The table lists the estimated Vickers hardness, Debye temperature and mean nearest-neighbour distance of 8 crystals of space group Cmc2_1, calculated with PET-OMat-S in UPET.

| crystal | estimated Vickers hardness (GPa) | elastic Debye temperature (K) | mean nearest-neighbour distance (Å) |
|---|---|---|---|
| B3P2N | 28.36 | 1191.02 | 1.717 |
| Al3PN2 | 13.98 | 784.29 | 1.993 |
| Al2InN3 | 15.15 | 657.11 | 1.944 |
| Al3P2N | 8.86 | 615.12 | 2.081 |
| Al3As2P | 6.38 | 424.49 | 2.416 |
| Al2InP3 | 6.20 | 418.76 | 2.412 |
| GaIn2P3 | 5.58 | 328.83 | 2.450 |
| Al2InAs3 | 5.04 | 314.12 | 2.511 |

The Debye temperature and the estimated Vickers hardness tend to rise together: a higher Debye temperature usually goes with a higher estimated Vickers hardness. Al3PN2 departs from this pattern relative to Al2InN3. Its Debye temperature is higher, 784.29 K against 657.11 K, while its estimated Vickers hardness is lower, 13.98 GPa against 15.15 GPa. In Al2InN3 657.11 K, Al2InP3 418.76 K, Al2InAs3 314.12 K, only one element changes, down its group, and the Debye temperature drops with every step. Splitting the table gives a mean Debye temperature of 811.88 K for the 4 crystals that contain nitrogen and 371.55 K for all others.